Minimum direct gap and electron affinity across films that contain oxygen

For 15 films that contain oxygen, the minimum direct gap and electron affinity were calculated with r2SCAN. The calculations were run in VASP, and the results are collected in the table below.

| crystal | crystal structure | film | minimum direct gap (eV) | electron affinity (eV) |
|---|---|---|---|---|
| PbO2(110) | rutile | 10.6 Å | 0.3 | 7.2 |
| KAlMo2O8(10-10) | P-3m1 | 9.7 Å | 0.8 | 6.0 |
| HfMoN2O2(001) | C2/m | 13.0 Å | 1.6 | 5.8 |
| Ge2SnO6(001) | C2/c | 10.6 Å | 1.9 | 5.7 |
| V2O5(010) | Pmmn | 17.4 Å | 1.7 | 5.7 |
| GeO2(0001) | P3_221 | 9.5 Å | 4.3 | 4.4 |
| Cu2O(111) | Pn-3m | 4.9 Å | 1.0 | 4.3 |
| AlInO3(10-10) | P6_3/mmc | 5.7 Å | 2.1 | 4.1 |
| Ta2ZnO6(100) | P4_2/mnm | 4.7 Å | 3.9 | 4.0 |
| ZrTiO4(110) | C2/m | 7.4 Å | 3.8 | 3.7 |
| SrGeTeO6(11-20) | P312 | 5.1 Å | 2.6 | 3.6 |
| ZnSi2SnO6(001) | C2/c | 10.2 Å | 3.2 | 3.0 |
| SiO2(100) | C222_1 | 4.3 Å | 6.4 | 2.4 |
| HfO2(100) | I4_1/amd | 6.0 Å | 4.8 | 2.1 |
| NaHO(010) | P2_1/m | 6.8 Å | 3.4 | 1.1 |

The minimum direct gap ranges from 0.3 eV for PbO2(110) to 6.4 eV for SiO2(100). Crystals with a larger electron affinity tend to have a smaller minimum direct gap. The tendency does not hold for GeO2(0001) and SrGeTeO6(11-20). Of the two, GeO2(0001) has the larger electron affinity, at 4.4 eV compared with 3.6 eV. Its minimum direct gap, however, is larger: 4.3 eV compared with 2.6 eV.